Crystals that contain germanium compared by Fermi velocity, mean nearest-neighbour distance and density

The table lists Fermi velocity, mean nearest-neighbour distance and density for 9 crystals that contain germanium. All values were calculated with PBEsol in VASP.

```
crystal    structure  mean Fermi velocity (×10⁵ m/s)  mean nearest-neighbour distance (Å)  density (g/cm³)
Fe3Ge          Fm-3m                           2.745                               2.4396            8.921
TiGeSnC         P3m1                           2.753                               2.1808            5.721
PtRuSiGe        P4mm                           3.113                               2.4844           11.470
Pt3Ge     Cu3Au type                           3.235                               2.7683           18.207
TiWGe           I4mm                           3.445                               2.7068           11.091
BaAlGe         P-6m2                           4.356                               2.8551            4.772
MnPd2Ge      Heusler                           5.613                               2.6504            9.860
CuGe2         I4/mmm                           9.642                               2.5996            7.250
GeSn       rock salt                          13.370                               2.8517            6.851
```

- BaAlGe has the largest mean nearest-neighbour distance in the table: 2.8551 Å. TiGeSnC has the smallest: 2.1808 Å.
- The mean nearest-neighbour distance and the Fermi velocity tend to rise together. Crystals with a larger mean nearest-neighbour distance mostly have a higher Fermi velocity.
- Compare Pt3Ge with CuGe2. The mean nearest-neighbour distance of Pt3Ge is larger, at 2.7683 Å against 2.5996 Å. The Fermi velocity of Pt3Ge is lower, at 3.235 ×10⁵ m/s against 9.642 ×10⁵ m/s. This breaks the trend.
- Compare BaAlGe and GeSn. Their mean nearest-neighbour distances are 2.8551 Å and 2.8517 Å, nearly equal. Their Fermi velocities are 4.356 ×10⁵ m/s and 13.370 ×10⁵ m/s, clearly apart.